## Computed minimum direct gap, ionisation energy, surface energy and electron affinity of some films that contain magnesium

Calculations with PBE in Quantum ESPRESSO 7.5 give the minimum direct gap, ionisation energy, surface energy and electron affinity of the 10 films that contain magnesium collected in the table.

| crystal | crystal structure | film | minimum direct gap (eV) | ionisation energy (eV) | surface energy (J/m²) | electron affinity (eV) |
|---|---|---|---|---|---|---|
| Mg2Zn2HgTe5(11-20) | R3m | 4.5 Å | 2.13 | 5.550 | 0.179 | 3.42 |
| Mg2Cd3Te4Se(010) | Cm | 9.2 Å | 1.79 | 5.603 | 0.254 | 3.81 |
| Mg3Cd3Te2SeS3(10-10) | P31m | 6.5 Å | 2.15 | 5.920 | 0.287 | 3.81 |
| MgSnAs2(11-20) | R3m | 8.6 Å | 0.56 | 5.087 | 0.464 | 4.52 |
| KMgAs(100) | P4/nmm | 6.9 Å | 0.74 | 3.578 | 0.531 | 3.03 |
| Mg2PCl(11-20) | P3m1 | 11.9 Å | 1.56 | 5.015 | 0.567 | 3.45 |
| Mg2ZnSi3N6(010) | Cm | 9.2 Å | 1.41 | 4.799 | 0.943 | 3.39 |
| Mg3PN(100) | Pnma | 8.9 Å | 0.99 | 3.388 | 1.038 | 2.39 |
| MgHf2O5(001) | Cmcm | 5.2 Å | 3.66 | 5.480 | 1.633 | 2.24 |
| Mg3ZnO4(010) | C2/m | 4.5 Å | 0.67 | 4.343 | 2.018 | 3.68 |

No crystal in the table exceeds Mg3Cd3Te2SeS3(10-10) in ionisation energy, which reaches 5.920 eV there, and none falls below Mg3PN(100), at 3.388 eV. By and large, minimum direct gap and ionisation energy rise together in this table, with a larger minimum direct gap usually meaning a higher ionisation energy. An exception is Mg3PN(100): its minimum direct gap is larger than that of MgSnAs2(11-20) (0.99 eV against 0.56 eV), yet its ionisation energy is lower (3.388 eV against 5.087 eV).